# Table of minimum optical phonon frequency, elastic constant C44, formation energy and lattice parameter a for crystals with the Heusler structure

Ran 19 crystals with the Heusler structure in UPET 0.3.1 with PET-OMAD-S. The table lists the resulting minimum optical phonon frequency, elastic constant C44, formation energy and lattice parameter a.

| crystal | min. optical phonon at Γ (cm⁻¹) | C44 (GPa) | formation energy (eV/atom) | a (Å) |
|---|---|---|---|---|
| YPd2Pb | 66.4 | 38.95 | -0.706 | 6.78 |
| TiAlPd2 | 80.3 | 68.14 | -0.775 | 6.18 |
| Cd2AgAu | 82.5 | 51.25 | -0.144 | 6.62 |
| TiInAu2 | 82.6 | 55.68 | -0.331 | 6.56 |
| HfAlPd2 | 84.0 | 26.41 | -0.833 | 6.35 |
| HfInAu2 | 85.5 | 52.88 | -0.432 | 6.69 |
| HfGaPd2 | 87.1 | 22.84 | -0.754 | 6.34 |
| HfInPd2 | 91.4 | 71.95 | -0.717 | 6.51 |
| ScGaAg2 | 100.4 | 46.55 | -0.331 | 6.49 |
| AgPd2Bi | 102.3 | 50.12 | -0.190 | 6.56 |
| HfInAg2 | 110.7 | 59.79 | -0.088 | 6.67 |
| TiHgPd2 | 114.1 | 59.74 | -0.437 | 6.35 |
| LiHfPd2 | 122.3 | 37.56 | -0.629 | 6.29 |
| ZrAlCu2 | 128.5 | 51.71 | -0.375 | 6.17 |
| LiGa2Ir | 144.9 | 81.02 | -0.499 | 6.01 |
| TaWMo2 | 161.0 | 79.52 | -0.124 | 6.33 |
| AlCu2Ru | 181.9 | 115.36 | -0.035 | 5.84 |
| LiAl2Ir | 204.1 | 102.07 | -0.701 | 5.99 |
| NbAlRu2 | 204.7 | 123.39 | -0.638 | 6.12 |

Minimum optical phonon frequency runs from 66.4 cm⁻¹ for YPd2Pb up to 204.7 cm⁻¹ for NbAlRu2. Most crystals here follow one pattern. The larger the lattice parameter a, the lower the minimum optical phonon frequency. A few break it. Not all pairs follow. For HfInAg2, lattice parameter a is 6.67 Å and minimum optical phonon frequency is 110.7 cm⁻¹. For TiAlPd2, lattice parameter a is 6.18 Å and minimum optical phonon frequency is 80.3 cm⁻¹. So the larger lattice parameter a comes with the higher minimum optical phonon frequency here. LiGa2Ir and LiAl2Ir barely differ in lattice parameter a (6.01 Å, 5.99 Å). In minimum optical phonon frequency they are well apart (144.9 cm⁻¹, 204.1 cm⁻¹). 3 crystals contain lithium. Their mean minimum optical phonon frequency is 157.1 cm⁻¹. The others average 110.2 cm⁻¹.